The following table covers 7 crystals of space group R-3c. It shows their calculated volume per atom, lattice parameter c, band gap and formation energy, obtained with TPSS in VASP.

```
crystal  volume per atom (Å³)  c (Å)  band gap (eV)  formation energy (eV/atom)
YAlO3                   10.19  12.66            5.1                      -3.442
SrHfO3                  13.79  14.14            4.2                      -3.459
SrZrO3                  14.10  14.23            3.8                      -3.370
SrTiO3                  12.11  13.59            2.0                      -3.232
SrSnO3                  13.62  14.00            1.9                      -2.307
SrNbO3                  13.26  13.98            0.0                      -2.901
CaNbO3                  12.54  13.64            0.0                      -2.847
```

Here the order is strict. Every crystal keeps its place whether the table is sorted by lattice parameter c or by volume per atom. SrZrO3 has the largest volume per atom in the table, 14.10 Å³. At the other end, YAlO3 has the smallest volume per atom, 10.19 Å³.